**Calculated effective electron mass, mean nearest-neighbour distance, density and minimum direct gap of crystals that contain magnesium**

Listed are 10 crystals that contain magnesium with their effective electron mass, mean nearest-neighbour distance, density and minimum direct gap, all computed at the PBEsol level in ABINIT 10.8.3.

```json
[
  {"crystal": "SrMgS2", "structure": "R-3m", "electron mass (mₑ)": 0.4, "mean nearest-neighbour distance (Å)": 2.7350, "density (g/cm³)": 3.36, "minimum direct gap (eV)": 3.082},
  {"crystal": "MgCdSe2", "structure": "P3m1", "electron mass (mₑ)": 0.1, "mean nearest-neighbour distance (Å)": 2.5916, "density (g/cm³)": 4.50, "minimum direct gap (eV)": 1.297},
  {"crystal": "Mg3P2", "structure": "P-3m1", "electron mass (mₑ)": 0.3, "mean nearest-neighbour distance (Å)": 2.5800, "density (g/cm³)": 2.33, "minimum direct gap (eV)": 1.755},
  {"crystal": "MgHgS2", "structure": "P-4m2", "electron mass (mₑ)": 0.1, "mean nearest-neighbour distance (Å)": 2.4729, "density (g/cm³)": 5.01, "minimum direct gap (eV)": 1.068},
  {"crystal": "MgZn2Se3", "structure": "P3m1", "electron mass (mₑ)": 0.1, "mean nearest-neighbour distance (Å)": 2.4564, "density (g/cm³)": 4.61, "minimum direct gap (eV)": 1.455},
  {"crystal": "MgBeSe2", "structure": "P3m1", "electron mass (mₑ)": 0.2, "mean nearest-neighbour distance (Å)": 2.3101, "density (g/cm³)": 3.73, "minimum direct gap (eV)": 2.555},
  {"crystal": "MgAl2C2", "structure": "P-3m1", "electron mass (mₑ)": 0.4, "mean nearest-neighbour distance (Å)": 2.1043, "density (g/cm³)": 2.97, "minimum direct gap (eV)": 2.914},
  {"crystal": "MgSc4CdO8", "structure": "F-43m", "electron mass (mₑ)": 0.4, "mean nearest-neighbour distance (Å)": 2.0812, "density (g/cm³)": 4.27, "minimum direct gap (eV)": 3.609},
  {"crystal": "NaMgBO3", "structure": "C2/c", "electron mass (mₑ)": 0.5, "mean nearest-neighbour distance (Å)": 1.6831, "density (g/cm³)": 2.94, "minimum direct gap (eV)": 3.725},
  {"crystal": "LiMgBO3", "structure": "C2/c", "electron mass (mₑ)": 0.5, "mean nearest-neighbour distance (Å)": 1.6023, "density (g/cm³)": 2.76, "minimum direct gap (eV)": 4.632}
]
```

Where the minimum direct gap is larger, the mean nearest-neighbour distance is mostly smaller. SrMgS2 and MgZn2Se3 run against the tendency. SrMgS2 has the larger minimum direct gap, 3.082 eV against 1.455 eV, yet the larger mean nearest-neighbour distance, 2.7350 Å against 2.4564 Å. The mean nearest-neighbour distance ranges from 1.6023 Å for LiMgBO3 to 2.7350 Å for SrMgS2.